## Band gap and effective hole mass of crystals that contain hafnium

For each of 6 crystals that contain hafnium the table gives band gap and effective hole mass from RPBE calculations run in VASP 6.6.1. Structures were relaxed beforehand with PBEsol.

| crystal | structure | band gap (eV) | hole mass (mₑ) |
|---|---|---|---|
| Hf2Sb2O7 | Fd-3m | 2.3 | 1.83 |
| LaScHf2O7 | C2 | 4.4 | 1.67 |
| HfSiGeSnO8 | Imm2 | 2.1 | 1.56 |
| HfNiSi | half-Heusler | 0.7 | 0.68 |
| Hf4SeS7 | R3m | 0.5 | 0.46 |
| HfSi3C4 | P3m1 | 1.0 | 0.40 |

Crystals with a larger band gap tend to have a larger effective hole mass. An exception: LaScHf2O7 has a larger band gap than Hf2Sb2O7 (4.4 eV against 2.3 eV), yet its effective hole mass is smaller (1.67 mₑ against 1.83 mₑ).